**Data set: work function, surface energy, maximum atomic spin moment and density of states near the Fermi level of films with (11-20) faces**

This data set lists the work function, surface energy, maximum atomic spin moment and density of states near the Fermi level of 10 films with (11-20) faces. All values were calculated with PBEsol in Quantum ESPRESSO 7.5.

<table>
<tr><th>crystal</th><th>crystal structure</th><th>film</th><th>work function (eV)</th><th>surface energy (J/m²)</th><th>max. spin moment of an atom (μB)</th><th>DOS within 0.2 eV of the Fermi level (states/eV per atom)</th></tr>
<tr><td>NiPt(11-20)</td><td>R-3m</td><td>4.0 Å</td><td>5.01</td><td>2.457</td><td>0.945</td><td>1.79</td></tr>
<tr><td>CoNi(11-20)</td><td>WC type</td><td>7.3 Å</td><td>4.53</td><td>2.938</td><td>1.970</td><td>1.43</td></tr>
<tr><td>CoCuPt(11-20)</td><td>P3m1</td><td>4.0 Å</td><td>4.98</td><td>2.260</td><td>2.006</td><td>1.26</td></tr>
<tr><td>Fe2Ni2AsP(11-20)</td><td>R-3m</td><td>5.6 Å</td><td>4.57</td><td>1.599</td><td>1.988</td><td>0.94</td></tr>
<tr><td>FeCo5(11-20)</td><td>P-6m2</td><td>7.4 Å</td><td>4.40</td><td>2.809</td><td>2.866</td><td>0.93</td></tr>
<tr><td>Al3Co(11-20)</td><td>R-3m</td><td>5.6 Å</td><td>4.30</td><td>1.569</td><td>1.076</td><td>0.69</td></tr>
<tr><td>SrMn2P2(11-20)</td><td>P-3m1</td><td>5.7 Å</td><td>3.20</td><td>1.156</td><td>2.484</td><td>0.66</td></tr>
<tr><td>MnCrTe2(11-20)</td><td>P-3m1</td><td>6.1 Å</td><td>4.28</td><td>0.728</td><td>3.625</td><td>0.64</td></tr>
<tr><td>ZrCrCN(11-20)</td><td>P3m1</td><td>4.5 Å</td><td>3.45</td><td>1.960</td><td>1.300</td><td>0.60</td></tr>
<tr><td>HfTiN2(11-20)</td><td>P-6m2</td><td>7.4 Å</td><td>3.97</td><td>2.239</td><td>0.226</td><td>0.46</td></tr>
</table>

There is a broad tendency for a higher density of states near the Fermi level to go with a larger work function. One counter-example is SrMn2P2(11-20), whose density of states near the Fermi level of 0.66 states/eV per atom is higher than the 0.46 states/eV per atom of HfTiN2(11-20). Even so, its work function is smaller, at 3.20 eV compared with 3.97 eV. The 3 crystals that contain nickel have a mean work function of 4.70 eV. For the remaining entries the mean is 4.08 eV. The values of work function span from 3.20 eV (SrMn2P2(11-20)) up to 5.01 eV (NiPt(11-20)).